Values of density and lattice parameter a for a set of crystals with the Heusler structure that contain silicon

Below are the density and lattice parameter a of 10 crystals with the Heusler structure that contain silicon, all calculated with PBE in Quantum ESPRESSO 7.5.

| crystal | density (g/cm³) | a (Å) |
|---|---|---|
| Zn2GaSi | 5.7 | 6.45 |
| TaNbSi2 | 8.7 | 6.31 |
| Zn2FeSi | 6.4 | 6.07 |
| VOs2Si | 14.3 | 5.98 |
| VCo2Si | 7.2 | 5.67 |
| VMn2Si | 6.9 | 5.67 |
| FeNi2Si | 7.4 | 5.66 |
| MnCo2Si | 7.5 | 5.63 |
| FeCo2Si | 7.5 | 5.63 |
| VFe2Si | 7.1 | 5.62 |

Zn2GaSi has the largest lattice parameter a in the table, at 6.45 Å, and VFe2Si the smallest, at 5.62 Å. I can't see any clear relation between the density and the lattice parameter a in this table. On average, the lattice parameter a is 5.64 Å for the 3 crystals that contain cobalt and 5.97 Å for the others.